Calculated refractive index, mean nearest-neighbour distance, band gap and static permittivity of crystals that contain oxygen

Listed here are 7 crystals that contain oxygen with their refractive index, mean nearest-neighbour distance, band gap and static permittivity. The values were calculated with r2SCAN, using the unnamed code.

```
crystal     structure  long-wavelength refractive index  mean nearest-neighbour distance (Å)  band gap (eV)  static relative permittivity
BiIO             Pnma                              2.58                                 2.48            2.4                            27
K2TaSbO6        Fm-3m                              2.05                                 2.15            3.4                            19
Sr2SnO4          Cmce                              1.91                                 2.15            3.7                            18
SnSiO4           Cmmm                              1.93                                 1.83            3.0                            13
BaBiAsO6         P312                              1.95                                 1.98            2.2                            12
BaSnP2O8         C2/m                              1.67                                 1.68            4.8                            10
BeO       zinc blende                              1.72                                 1.64            7.8                             7
```

Of the crystals listed, BiIO has the largest mean nearest-neighbour distance, at 2.48 Å, and BeO the smallest, at 1.64 Å. As a rule, though not without exceptions, the crystals whose mean nearest-neighbour distance is larger also have the higher static permittivity. Compared with SnSiO4, BaBiAsO6 has the larger mean nearest-neighbour distance (1.98 Å against 1.83 Å) and yet the lower static permittivity (12 against 13).